# Table of Fermi velocity and mean nearest-neighbour distance: crystals that contain nitrogen

The table below lists the Fermi velocity and mean nearest-neighbour distance of 7 crystals that contain nitrogen, all calculated with PBE in Quantum ESPRESSO.

| crystal | mean Fermi velocity (×10⁵ m/s) | mean nearest-neighbour distance (Å) |
|---|---|---|
| InBiN2 (P4/mmm) | 6.83 | 2.4723 |
| NbVCN (P4/mmm) | 5.08 | 2.1447 |
| Hf2CN (P-3m1) | 5.43 | 2.2963 |
| NbCrCN (P3m1) | 2.58 | 2.1034 |
| TiWN (P3m1) | 5.23 | 2.0936 |
| CoSnN2 (P3m1) | 3.52 | 2.0050 |
| WMoN2 (P-6m2) | 6.15 | 2.1637 |

Of all entries, InBiN2 shows the largest mean nearest-neighbour distance (2.4723 Å). At the other end stands CoSnN2, with 2.0050 Å. In general, the Fermi velocity rises with the mean nearest-neighbour distance, though not in every case.

A case that does not fit is the comparison of NbVCN (mean nearest-neighbour distance 2.1447 Å, Fermi velocity 5.08 ×10⁵ m/s) with TiWN (mean nearest-neighbour distance 2.0936 Å, Fermi velocity 5.23 ×10⁵ m/s), where the larger mean nearest-neighbour distance is accompanied by a lower Fermi velocity. NbCrCN and TiWN have nearly the same mean nearest-neighbour distance (2.1034 Å and 2.0936 Å) but clearly different Fermi velocities (2.58 ×10⁵ m/s and 5.23 ×10⁵ m/s).